Density, mean nearest-neighbour distance and density of states near the Fermi level of crystals that contain magnesium

The values in the following table are density, mean nearest-neighbour distance and density of states near the Fermi level for 9 crystals that contain magnesium, all computed with optB86b-vdW in VASP 6.6.1.

\begin{tabular}{lrrrr}
\hline
crystal & structure & density (g/cm³) & mean nearest-neighbour distance (Å) & DOS within 0.2 eV of the Fermi level (states/eV per atom) \\
\hline
YMg & CsCl type & 3.5 & 3.26 & 1.2 \\
Y3Mg2In & P-3m1 & 4.5 & 3.19 & 0.9 \\
MgSn & rock salt & 4.5 & 2.98 & 0.6 \\
Mg2Ge3 & C2/m & 4.5 & 2.89 & 0.5 \\
Y2MgNiAu & Cmmm & 7.1 & 2.82 & 0.7 \\
MgCuBi & half-Heusler & 7.6 & 2.76 & 0.2 \\
Y2MgNiCu & Cmmm & 5.3 & 2.75 & 0.7 \\
MgNiBi & half-Heusler & 8.1 & 2.69 & 0.5 \\
MgZr2IN3 & P4/mmm & 5.8 & 2.30 & 0.2 \\
\hline
\end{tabular}

- In most pairs of crystals, the one with the higher density of states near the Fermi level also has the larger mean nearest-neighbour distance.
- For Y2MgNiCu and Mg2Ge3 the order is different: Y2MgNiCu has the higher density of states near the Fermi level (0.7 states/eV per atom versus 0.5 states/eV per atom), while its mean nearest-neighbour distance (2.75 Å) is smaller than that of Mg2Ge3 (2.89 Å).
- MgNiBi likewise does not follow the pattern when set beside MgCuBi. With 0.5 states/eV per atom against 0.2 states/eV per atom, its density of states near the Fermi level is higher, while its mean nearest-neighbour distance is smaller: 2.69 Å for MgNiBi and 2.76 Å for MgCuBi.
- Among the 4 crystals that contain yttrium, the mean density of states near the Fermi level is 0.9 states/eV per atom, compared with 0.4 states/eV per atom for the remaining ones.